Calculated band gaps of crystals of space group Pnnm that contain oxygen

The band gaps given here for 6 crystals of space group Pnnm that contain oxygen were obtained by calculation, with PBE as the method and VASP as the code. While the other values are calculated, the mean atomic mass is simply obtained from the chemical formula. Band gaps calculated with PBE are usually smaller than measured ones.

| crystal | mean atomic mass (u) | band gap (eV) |
|---|---|---|
| Al2O3 | 20 | 3.5 |
| SnO2 | 50 | 0.8 |
| PbO2 | 80 | 0.1 |
| Ni2O | 44 | 0.0 |
| SbO4 | 37 | 0.0 |
| AgO2 | 47 | 0.0 |

Sorting the table by mean atomic mass does not bring the band gap into any recognisable order.